The density and Young's modulus of crystals of space group R3m

The following table gives calculated values for 9 crystals of space group R3m: the density and Young's modulus, obtained with PET-OMat-S in UPET.

```
crystal	density (g/cm³)	Young's modulus (GPa)
Na3LiBr3Cl	2.29	10
In5AsP4	4.74	76
Al5NiCu	4.22	79
Si4Pb	4.42	87
AlBBiAs	5.90	106
Ti2AlPd2P	5.90	127
Li2MnCo3O8	4.53	148
V2GaC	6.35	285
HfWMoC2	12.59	313
```

The Young's modulus mostly follows the density: crystals with a higher density generally show a higher Young's modulus. The trend does not hold for In5AsP4 and Si4Pb. Although In5AsP4 has the higher density, 4.74 g/cm³ compared with 4.42 g/cm³, its Young's modulus of 76 GPa is lower than that of Si4Pb, 87 GPa. The density ranges from 2.29 g/cm³ for Na3LiBr3Cl to 12.59 g/cm³ for HfWMoC2.